The following table holds the maximum atomic spin moment and gap between filled and empty levels of 10 point defects in crystals that contain fluorine. Each value was obtained from a PBEsol calculation in Quantum ESPRESSO.

| crystal | crystal structure | defect | max. spin moment of an atom (μB) | gap between filled and empty levels (eV) |
|---|---|---|---|---|
| GaF3 | R-3c | 4.17% S | 0.523 | 1.286 |
| KBe2BO3F2 | R32 | As-doped, cell of 36 atoms | 0.182 | 0.893 |
| CaF2 | fluorite | F vacancy, cell of 47 atoms | 0.030 | 0.883 |
| TlGeF3 | – | Pb-doped, sheet, cell of 20 atoms | 0.099 | 0.621 |
| ZnF2 | P4_2/mnm | F interstitial, cell of 25 atoms | 0.432 | 0.481 |
| SnPbF4 | C222_1 | In-doped, cell of 24 atoms | 0.139 | 0.431 |
| Li3MnO2F2 | Cmmm | Pt-doped, cell of 32 atoms | 3.030 | 0.188 |
| BaIF | P4/nmm | 25% O | 0.454 | 0.000 |
| Li4NF | I4_1/a | F vacancy, cell of 23 atoms | 0.040 | 0.000 |
| BaInBO3F2 | P-62c | Be-doped, cell of 48 atoms | 0.102 | 0.000 |

Within this set, knowing the gap between filled and empty levels of a crystal says little about its maximum atomic spin moment. The 3 crystals that contain oxygen have a mean maximum atomic spin moment of 1.105 μB. The others average 0.245 μB. The maximum atomic spin moment is largest for Pt-doped Li3MnO2F2 (3.030 μB). It is smallest for the F vacancy in CaF2 (0.030 μB).